**Calculated values of density and formation energy for crystals that contain antimony**

The following table reports calculated density and formation energy for 12 crystals that contain antimony, obtained with revTPSS in VASP. The mean atomic mass is included for reference and is fixed by the formula, independent of the calculations.

| crystal | structure | density (g/cm³) | mean atomic mass (u) | formation energy (eV/atom) |
|---|---|---|---|---|
| K3SbBr6 | Fm-3m | 2.884 | 71.85 | -1.3495 |
| Rb3SbBr6 | Fm-3m | 3.216 | 85.76 | -1.3880 |
| Cs3SbBr6 | Fm-3m | 3.460 | 99.99 | -1.4406 |
| SrCaMg4Sb4 | C2/m | 4.022 | 71.20 | -0.7716 |
| Al2In2SbAsP2 | Pm | 4.365 | 67.78 | -0.2168 |
| Tl3SbBr6 | Fm-3m | 5.004 | 121.43 | -0.7255 |
| GaIn2SbAs2 | Imm2 | 5.532 | 95.16 | -0.1526 |
| Ga2SbN | P3m1 | 6.387 | 68.80 | -0.0609 |
| Ag6SbAsO8 | P23 | 6.781 | 60.74 | -0.4921 |
| InSb | rock salt | 7.151 | 118.29 | 0.0227 |
| BiSbTe3 | Cc | 7.169 | 142.71 | -0.0991 |
| PtSb4 | Ccce | 9.195 | 136.42 | -0.1079 |

A higher formation energy is, for most of the crystals, accompanied by a higher density. This trend is not without exceptions. K3SbBr6 has a higher formation energy than Cs3SbBr6 (-1.3495 eV/atom against -1.4406 eV/atom), yet its density is lower (2.884 g/cm³ against 3.460 g/cm³). Each step down the group in the series K3SbBr6 2.884 g/cm³, Rb3SbBr6 3.216 g/cm³, Cs3SbBr6 3.460 g/cm³ is accompanied by an increase in the density.